Crystals of three elements: transverse speed of sound and formation energy

For 8 crystals of three elements, the table gives the transverse speed of sound and formation energy as calculated with SevenNet-0 in SevenNet.

\begin{tabular}{lrrr}
\hline
crystal & structure & transverse speed of sound (km/s) & formation energy (eV/atom) \\
\hline
MgTiO3 & R-3 & 4.5 & -2.999 \\
HfNbO4 & Pc & 3.0 & -2.942 \\
NaHO & Pbcm & 3.0 & -1.350 \\
Hf2GeN4 & R3m & 2.1 & -1.093 \\
Hf2Ta3C5 & C2/m & 3.1 & -0.825 \\
ZnHgSe2 & P3m1 & 1.5 & -0.438 \\
TiAu4Pt4 & Cm & 1.2 & -0.293 \\
AlCuAg & P3m1 & 1.7 & -0.060 \\
\hline
\end{tabular}

The formation energy is highest for AlCuAg and lowest for MgTiO3: -0.060 eV/atom against -2.999 eV/atom. Crystals with a higher formation energy mostly have a lower transverse speed of sound.

The tendency fails for Hf2Ta3C5 against HfNbO4: the formation energy of Hf2Ta3C5 is higher (-0.825 eV/atom versus -2.942 eV/atom), and still its transverse speed of sound is higher (3.1 km/s versus 3.0 km/s). With a formation energy of -2.999 eV/atom for MgTiO3 and -2.942 eV/atom for HfNbO4, the two are close. Their transverse speed of sound is not: 4.5 km/s and 3.0 km/s. The 3 crystals that contain oxygen have a mean formation energy of -2.430 eV/atom, while the others average -0.542 eV/atom.